Results for crystals of space group Cm that contain oxygen: effective electron mass, effective hole mass and band gap

For 8 crystals of space group Cm that contain oxygen, the effective electron mass, effective hole mass and band gap were calculated with PBE, using CP2K 2026.2. The results are collected in the following table. The mean atomic mass listed in the table followed from the formula alone, not from the calculations.

| crystal | mean atomic mass (u) | electron mass (mₑ) | hole mass (mₑ) | band gap (eV) |
|---|---|---|---|---|
| Ba4Cu2Se3O3 | 80.1 | 0.6 | 0.3 | 0.338 |
| Ti2SnPb3O9 | 65.3 | 0.9 | 0.6 | 2.134 |
| ZnSnO2 | 54.0 | 0.2 | 0.3 | 1.048 |
| Zr2HfTiO8 | 44.7 | 1.0 | 3.6 | 2.817 |
| NaLaZr2O6 | 44.0 | 0.8 | 1.5 | 3.437 |
| Sc3Zn2InO8 | 36.3 | 0.3 | 1.0 | 2.218 |
| Al2Ga2GeO8 | 30.3 | 0.3 | 3.1 | 2.640 |
| Li4SiGeO6 | 18.7 | 0.6 | 2.8 | 4.015 |

The largest band gap in the table was that of Li4SiGeO6, 4.015 eV, and the smallest was that of Ba4Cu2Se3O3, 0.338 eV. As a tendency, the effective hole mass increased along with the band gap across the table. An exception was found in NaLaZr2O6 and Al2Ga2GeO8. Although the band gap was larger for NaLaZr2O6 (3.437 eV) than for Al2Ga2GeO8 (2.640 eV), the effective hole mass of NaLaZr2O6 was smaller: 1.5 mₑ against 3.1 mₑ.